We report the change in volume per atom and distance to the site's neighbours of 7 point defects in crystals that contain silicon. Each value was calculated with PET-OMat-S+D3(BJ), as implemented in UPET.

\begin{tabular}{lrrrr}
\hline
crystal & crystal structure & defect & change in volume (\%) & mean distance to neighbours (Å) \\
\hline
SiH & P-3m1 & Al-doped, cell of 36 atoms & 0.63 & 1.6148 \\
Si5PbC6 & P3m1 & 4.17\% N & 0.21 & 1.8528 \\
NaLiSi2Ge2N6 & Cm & 16.7\% C & 2.63 & 1.8630 \\
Si3SnO8 & C2/m & 12.5\% N & 1.35 & 1.9040 \\
SiC & P6\_3mc & 3.12\% Sn & 1.52 & 2.0720 \\
SiGe3O8 & P2/m & 12.5\% Cl & 25.94 & 2.5768 \\
SiGeO4 & P2\_1/c & 16.7\% Sb & 3.47 & 1.9641 \\
\hline
\end{tabular}

Crystals with a larger distance to the site's neighbours tend to have a larger change in volume per atom as well. Compared with Al-doped SiH, Si5PbC6 with 4.17% N has a larger distance to the site's neighbours (1.8528 Å against 1.6148 Å) but a smaller change in volume per atom (0.21 % against 0.63 %), contrary to the trend. The 3 crystals that contain germanium have a mean change in volume per atom of 10.68 %, compared with 0.93 % for the others.